The table below lists the ionisation energy, electron affinity and minimum direct gap of 11 films with (110) faces, all calculated with WC in GPAW. We take the structures as relaxed with PBEsol and do not relax them again.

```
crystal         crystal structure                     film  ionisation energy (eV)  electron affinity (eV)  minimum direct gap (eV)
Zr3Hf2O10(110)                  –   7 Å, Hf at the surface                    6.10                     2.8                     3.32
InP(110)              zinc blende                    6.2 Å                    5.21                     4.7                     1.04
InSb(110)             zinc blende                    4.6 Å                    4.69                     3.6                     1.41
Rb2Tl3I5(110)                   –  15 Å, Rb at the surface                    4.70                     3.0                     2.14
SiGe(110)             zinc blende          3.9 Å, H-capped                    4.91                     2.7                     2.20
CdS(110)              zinc blende                   14.4 Å                    6.03                     4.6                     1.42
BN(110)               zinc blende                   10.2 Å                    6.54                     4.1                     2.96
InCuSe2(110)                I-42d                    4.1 Å                    5.14                     3.8                     1.36
BP(110)               zinc blende                    8.0 Å                    5.50                     5.0                     1.13
Li2S(110)            antifluorite                    4.0 Å                    5.19                     1.7                     3.50
TlI(110)                        –  15 Å, Tl at the surface                    5.38                     3.9                     1.63
```

Where the electron affinity is larger, the minimum direct gap tends to be smaller. With an electron affinity of 4.1 eV, BN(110) outranks InSb(110) at 3.6 eV. Its minimum direct gap, however, comes out larger: 2.96 eV for BN(110) against 1.41 eV for InSb(110). A further counterexample comes from CdS(110) and InCuSe2(110). CdS(110) carries the larger electron affinity (4.6 eV against 3.8 eV), and still its minimum direct gap comes out larger, at 1.42 eV compared with 1.36 eV for InCuSe2(110).